The maximum atomic spin moments below are computed values. We got them with revTPSS in VASP 6.6.1, for 17 crystals that contain oxygen. Structures first, then these numbers. The structures were relaxed with PBE. The mean atomic mass is just the formula, worked out. No calculation needed.

```
crystal    structure  mean atomic mass (u)  max. spin moment of an atom (μB)
MnFeS2O8        C2/m                  25.2                               4.6
FeSO4           Cmcm                  25.3                               3.6
TiVO4           Cmmm                  27.1                               1.0
VO2           rutile                  27.6                               1.1
VCrO4         I4_1md                  27.8                               2.5
V2AsPO8         Amm2                  28.0                               1.8
CsNiP3O9          R3                  30.6                               1.7
CuCrO2          R-3m                  36.9                               2.8
NiO        rock salt                  37.3                               1.6
Nb3VO8          Cmmm                  38.1                               2.0
TiTaV2O8          Pm                  38.2                               1.4
LiErO2      I4_1/amd                  51.5                               2.7
CaHfRu2O6        R32                  51.7                               0.7
TiFeBi2O6       Amm2                  61.8                               3.5
VIr3O8          Cmmm                  63.0                               0.9
CeClO         P4/nmm                  63.9                               1.0
FeRuBi2O6         Cm                  67.1                               3.8
```

The mean atomic mass doesn't tell you much about the maximum atomic spin moment here. They aren't related in any clear way. Compare LiErO2 and CaHfRu2O6. The mean atomic mass is almost the same, 51.5 u and 51.7 u. The maximum atomic spin moment isn't: 2.7 μB against 0.7 μB.